## Densities of states near the Fermi level for a set of crystals of three elements

Here we consider 19 crystals of three elements and report their densities of states near the Fermi level, which were calculated at the revTPSS level with VASP. The geometries were taken from an earlier relaxation with LDA. Note that the mean atomic mass is determined by the composition, not by the calculations.

\begin{tabular}{lrrr}
\hline
crystal & structure & DOS within 0.2 eV of the Fermi level (states/eV per atom) & mean atomic mass (u) \\
\hline
Sc3AlN & Pm-3m & 0.44 & 35.2 \\
Si3Ge2C & P3m1 & 0.14 & 40.3 \\
ZrTiN2 & P-6m2 & 0.26 & 41.8 \\
ScZr2C3 & I4/mmm & 0.32 & 43.9 \\
WSiO4 & Cmmm & 0.22 & 46.0 \\
MnNiP & P-62m & 0.54 & 48.2 \\
Sc3InN & Pm-3m & 0.44 & 52.7 \\
FeCoNi & Imm2 & 0.99 & 57.8 \\
Fe4Si3Pb & R3 & 0.74 & 64.4 \\
WMoSi4 & C2/m & 0.08 & 65.4 \\
Sc3AuN & Pm-3m & 1.29 & 69.2 \\
Zn3SiTe & Pmmm & 0.27 & 70.4 \\
ZrTiGe2 & Amm2 & 0.41 & 71.1 \\
Nb2AsP & Imm2 & 0.16 & 72.9 \\
IrWO4 & Cmmm & 0.26 & 73.3 \\
Hf2Al3Au & R-3m & 0.68 & 105.8 \\
In2AgSn & Cmmm & 0.46 & 114.1 \\
AlCuPt2 & P4/mmm & 0.18 & 120.2 \\
Ge2Pb3C & P3m1 & 0.22 & 129.8 \\
\hline
\end{tabular}

The highest density of states near the Fermi level in the table belongs to Sc3AuN (1.29 states/eV per atom), and the lowest to WMoSi4 (0.08 states/eV per atom). There is no evident connection here between the mean atomic mass and the density of states near the Fermi level. The 3 crystals that contain tungsten have a mean density of states near the Fermi level of 0.19 states/eV per atom, compared with 0.47 states/eV per atom for the rest. Consider Fe4Si3Pb and WMoSi4: their mean atomic masses nearly coincide (64.4 u and 65.4 u), whereas the density of states near the Fermi level is 0.74 states/eV per atom for the former and 0.08 states/eV per atom for the latter.